## Point defects in crystals that contain titanium, calculated outward shift of the neighbours and defect formation energy

For 12 point defects in crystals that contain titanium, the outward shift of the neighbours and defect formation energy were calculated with SevenNet-l3i5+D3(BJ) in SevenNet. The values are given below.

```
crystal    crystal structure                                                                              defect  mean outward shift of neighbours (Å)  defect formation energy (eV)
TiO2                P4_2/mnm                                                         O vacancy, cell of 23 atoms                                 0.248                         4.745
BaSrTi2O6                R3m                                          Ti vacancy (site 1 of 2), cell of 29 atoms                                 0.166                        14.235
ZrTiN2O                   Cc                                           N vacancy (site 2 of 2), cell of 29 atoms                                 0.137                         3.200
SrTiO3                I4/mcm                                           O vacancy (6-fold site), cell of 39 atoms                                 0.133                         5.143
ZrTi3O8                   P1                                           O vacancy (site 6 of 8), cell of 23 atoms                                 0.067                         5.053
ZrTiSe2S2               P3m1  S vacancy (next to 3 Zr), −3% biaxial strain in the (0001) plane, cell of 23 atoms                                 0.061                         3.091
Hf4TiSe10              P-3m1                                                        Ti vacancy, cell of 59 atoms                                 0.016                         4.610
TiSn2Se5S               P3m1                                                        Ti vacancy, cell of 35 atoms                                -0.061                         5.296
Zr2HfTiO8                I-4                                   Ti-on-Zr antisite (8-fold site), cell of 24 atoms                                -0.067                         2.085
Hf2TiS6                P-3m1                                                 Ti-on-Hf antisite, cell of 36 atoms                                -0.072                         0.958
Mg2TiSiO6                 Cm                                          O vacancy (next to 1 Si), cell of 29 atoms                                -0.111                         6.140
TiSi2O6                 C222                                                        Si vacancy, cell of 35 atoms                                -0.301                        13.122
```

The outward shift of the neighbours ranges from -0.301 Å for the Si vacancy in TiSi2O6 to 0.248 Å for the O vacancy in TiO2. In this set, the outward shift of the neighbours and the defect formation energy appear unrelated.